# Calculated density, mean nearest-neighbour distance and formation energy of crystals of three elements

Calculated values of density, mean nearest-neighbour distance and formation energy are given below for 15 crystals of three elements. All calculations were performed with SevenNet-0 in SevenNet 0.13.0.

| crystal | structure | density (g/cm³) | mean nearest-neighbour distance (Å) | formation energy (eV/atom) |
|---|---|---|---|---|
| HfTaN2 | P4/mmm | 14.331 | 2.239 | -1.351 |
| Ga2AuPb2 | Aea2 | 9.989 | 2.838 | -0.066 |
| ScBi3O6 | P3m1 | 8.740 | 2.299 | -1.704 |
| Pb6SeS5 | P2/m | 7.431 | 3.010 | -0.547 |
| Hf2N2O | Cmc2_1 | 6.561 | 1.982 | -2.051 |
| Ge3Sn3N8 | R3 | 5.988 | 1.914 | 0.150 |
| Cd2TeSe | Pmc2_1 | 5.417 | 2.742 | -0.552 |
| Cd5Te4S | R3m | 5.340 | 2.777 | -0.493 |
| Ga3AlN4 | Pm | 5.299 | 1.937 | -0.754 |
| NaSnN | P6_3mc | 4.784 | 2.323 | -0.067 |
| Zn4PbS5 | R3m | 4.655 | 2.402 | -0.704 |
| Mg2ZnO3 | P-3m1 | 4.560 | 2.130 | -2.271 |
| NbAsO5 | P4/nmm | 4.277 | 1.731 | -1.886 |
| Mg10GeBi | C2 | 3.171 | 3.094 | -0.030 |
| Mg3AsP | Cmme | 2.574 | 2.631 | -0.519 |

In these data, the density gives no clear indication of the formation energy. The density is highest for HfTaN2 and lowest for Mg3AsP, with values of 14.331 g/cm³ and 2.574 g/cm³ respectively. Averaged over the 3 crystals that contain magnesium, the density is 3.435 g/cm³. The remaining crystals average 6.901 g/cm³.